Listed below are 8 crystals that contain nitrogen together with their elastic constant C44 and elastic constant C11, as calculated with revPBE+D3(BJ) using SIESTA 5.4.2.

| crystal | structure | C44 (GPa) | C11 (GPa) |
|---|---|---|---|
| H4NF | P6_3mc | 4.1 | 41.64 |
| Sn3N4 | P6_3/m | 36.1 | 95.36 |
| ZnSnN2 | P3m1 | 39.3 | 205.81 |
| MgSnN2 | R3m | 42.1 | 211.10 |
| ZnGeN2 | P3m1 | 47.0 | 236.95 |
| MgGeN2 | R3m | 43.5 | 245.87 |
| ZnSiN2 | P3m1 | 60.0 | 308.83 |
| ZnSiN2 | R3m | 74.0 | 341.90 |

With 74.0 GPa, the elastic constant C44 of ZnSiN2 (R3m) is the highest in the table. That of H4NF, 4.1 GPa, is the lowest. The elastic constant C44 and the elastic constant C11 tend to rise together: where the elastic constant C44 is higher, the elastic constant C11 is mostly higher too. One counterexample is ZnGeN2, whose elastic constant C44 of 47.0 GPa is higher than that of MgGeN2 (43.5 GPa). Its elastic constant C11 of 236.95 GPa is nevertheless lower than the 245.87 GPa found for MgGeN2. Averaged over the 4 crystals that contain zinc, the elastic constant C44 is 55.1 GPa. For the remaining crystals the mean is 31.4 GPa. When one element is exchanged for the next member further down its group, as in ZnSiN2 (P3m1) 60.0 GPa, ZnGeN2 47.0 GPa, ZnSnN2 39.3 GPa, the elastic constant C44 drops each time.